**The gap between filled and empty levels and defect formation energy of sulfur vacancies**

The table below lists the gap between filled and empty levels and defect formation energy of 9 sulfur vacancies, which we calculate with PBEsol in VASP.

| crystal | crystal structure | defect | gap between filled and empty levels (eV) | defect formation energy (eV) |
|---|---|---|---|---|
| Zn3HgS4 | P3m1 | S vacancy (site 6 of 8), cell of 47 atoms | 0.8 | 3.70 |
| Zn6TeSeS4 | P3m1 | S vacancy (site 2 of 4), cell of 35 atoms | 0.2 | 3.69 |
| Ca4ZrHf3S12 | Pm | S vacancy (site 7 of 12), cell of 39 atoms | 0.0 | 3.25 |
| W2MoSe2S4 | – | S vacancy (site 2 of 4), sheet, cell of 26 atoms | 1.2 | 3.10 |
| Rb4MoS4 | P-43m | S vacancy, cell of 35 atoms | 0.3 | 3.09 |
| Al4TeSeS2 | – | S vacancy (site 2 of 2), sheet, cell of 31 atoms | 1.1 | 2.98 |
| ZnCdSeS | Pmm2 | S vacancy, +0.75% biaxial strain in the (100) plane, cell of 31 atoms | 1.5 | 2.88 |
| Na3AuS2 | R-3c | S vacancy, cell of 23 atoms | 2.2 | 2.82 |
| Cd3Se2S | Cm | S vacancy (site 2 of 2), cell of 23 atoms | 1.1 | 2.69 |

The gap between filled and empty levels is largest for the S vacancy in Na3AuS2, at 2.2 eV, and smallest for the S vacancy in Ca4ZrHf3S12, at 0.0 eV. The table shows a general tendency for the defect formation energy to decrease as the gap between filled and empty levels increases, although not in every case. The tendency does not hold for the S vacancy in Zn3HgS4 and the S vacancy in Ca4ZrHf3S12. With 0.8 eV against 0.0 eV, the S vacancy in Zn3HgS4 has the larger gap between filled and empty levels, yet its defect formation energy is higher: 3.70 eV against 3.25 eV. Only neutral defects appear, and the reference for exchanged atoms is the pure elements.